The formation energy and band gap of 8 crystals of space group P2_1/c that contain antimony were determined by PBEsol calculations in Quantum ESPRESSO and are presented below. The mean atomic mass listed in the table is derived from the composition rather than from the calculations.

| crystal | mean atomic mass (u) | formation energy (eV/atom) | band gap (eV) |
|---|---|---|---|
| CsSb | 127.3 | −0.474 | 0.54 |
| CdSb4 | 119.9 | 0.087 | 0.00 |
| OsSbS | 114.7 | −0.323 | 1.12 |
| TaSbO | 106.2 | −1.033 | 0.00 |
| RuSbS | 85.0 | −0.533 | 0.93 |
| KSb | 80.4 | −0.423 | 0.68 |
| NaSb | 72.4 | −0.313 | 0.36 |
| FeSbS | 69.9 | −0.495 | 0.58 |

Separating the 3 crystals that contain sulfur from the rest gives mean band gap values of 0.88 eV and 0.32 eV, respectively. Within this table, no clear relation between the mean atomic mass and the band gap is apparent.

With PBEsol, calculated band gaps typically fall below those obtained experimentally.